r2SCAN calculations in VASP 6.6.1 gave the band gaps listed here for 12 crystals of space group P6_3mc. These calculations used structures relaxed previously with r2SCAN+rVV10. The mean atomic mass needed no calculation beyond the formula.

\begin{tabular}{lrr}
\hline
crystal & band gap (eV) & mean atomic mass (u) \\
\hline
WTeSe & 0.961 & 130.1 \\
HfTeSe & 0.337 & 128.4 \\
SnTeSe & 0.000 & 108.4 \\
MoTeSe & 0.820 & 100.8 \\
NbTeSe & 0.000 & 99.8 \\
PbS2 & 0.271 & 90.4 \\
PtS2 & 1.101 & 86.4 \\
MoPI & 0.000 & 84.6 \\
SnS2 & 1.582 & 60.9 \\
MoS2 & 0.000 & 53.4 \\
ZrS2 & 1.301 & 51.8 \\
VS2 & 0.000 & 38.4 \\
\hline
\end{tabular}

Sorting by band gap gave no clear order in mean atomic mass.